### Table of density, mean nearest-neighbour distance and formation energy for crystals that contain carbon

Density, mean nearest-neighbour distance and formation energy, calculated with r2SCAN+rVV10 in VASP, for 9 crystals that contain carbon. Values are below. Mean atomic mass was taken from the chemical formula. No calculation involved.

\begin{tabular}{lrrrr}
\hline
crystal & density (g/cm³) & mean nearest-neighbour distance (Å) & mean atomic mass (u) & formation energy (eV/atom) \\
\hline
TaPbC2 (P3m1) & 10.22 & 2.05 & 103 & 0.80 \\
GePbC (P-3m1) & 8.02 & 2.09 & 97 & 0.82 \\
ZrHf3Al2C2 (P3m1) & 8.80 & 2.45 & 88 & -0.81 \\
GeSnC (P-3m1) & 6.17 & 2.07 & 68 & 0.57 \\
Ta3V2CrC6 (P-6) & 9.82 & 2.03 & 64 & -0.04 \\
HfTiC2 (P3m1) & 7.73 & 2.15 & 63 & -0.79 \\
Ru4Si3C (R3) & 8.33 & 2.20 & 63 & -0.23 \\
Se2C (Cmce) & 3.32 & 1.70 & 57 & 0.67 \\
SiSnC2 (P-6m2) & 4.16 & 1.94 & 43 & 1.04 \\
\hline
\end{tabular}

ZrHf3Al2C2 has the largest mean nearest-neighbour distance in the table, 2.45 Å. Se2C has the smallest, 1.70 Å. Most crystals here follow one pattern. The higher the formation energy, the smaller the mean nearest-neighbour distance. A few break it. Not all pairs follow. For GePbC, formation energy is 0.82 eV/atom and mean nearest-neighbour distance is 2.09 Å. For Ta3V2CrC6, formation energy is -0.04 eV/atom and mean nearest-neighbour distance is 2.03 Å. So the higher formation energy comes with the larger mean nearest-neighbour distance here.